# Crystals of space group P-43m that contain selenium: computed band gap and lattice parameter a

The band gap and lattice parameter a of 16 crystals of space group P-43m that contain selenium, calculated at the LDA level with GPAW 26.7.0, are listed in the table. Mean atomic masses were obtained from the formulae rather than from the calculations.

```
crystal   mean atomic mass (u)  band gap (eV)  a (Å)
Hg4Te3Se                   158           0.00   6.34
Hg4Se3S                    134           0.00   6.01
ZnHg3Se4                   123           0.00   5.94
Hg4SeS3                    122           0.00   5.89
Cd4Te3Se                   114           0.48   6.29
Zn3HgSe4                    89           0.61   5.68
TaCu3Se4                    86           0.31   5.48
NbCu3Se4                    75           1.31   5.51
Mg3PbSe4                    74           1.24   6.08
Mg3HgSe4                    74           1.38   5.92
Cu3AsSe4                    73           0.00   5.47
Mg4Te3Se                    70           2.07   6.24
VCu3Se4                     70           0.81   5.44
Cu3PSe4                     67           0.00   5.40
Be4Se3S                     38           2.33   5.02
Be4SeS3                     26           2.37   4.88
```

Crystals with a larger lattice parameter a tend to show a higher mean atomic mass as well. One counterexample is found in Mg4Te3Se, whose lattice parameter a is larger than that of Zn3HgSe4 (6.24 Å against 5.68 Å) while its mean atomic mass is lower (70 u against 89 u). A mean lattice parameter a of 6.29 Å is found for the 3 crystals that contain tellurium, and of 5.59 Å for the others. The series VCu3Se4 5.44 Å, NbCu3Se4 5.51 Å, TaCu3Se4 5.48 Å shows no monotonic behaviour of the lattice parameter a as one element is replaced by the next heavier member of its group.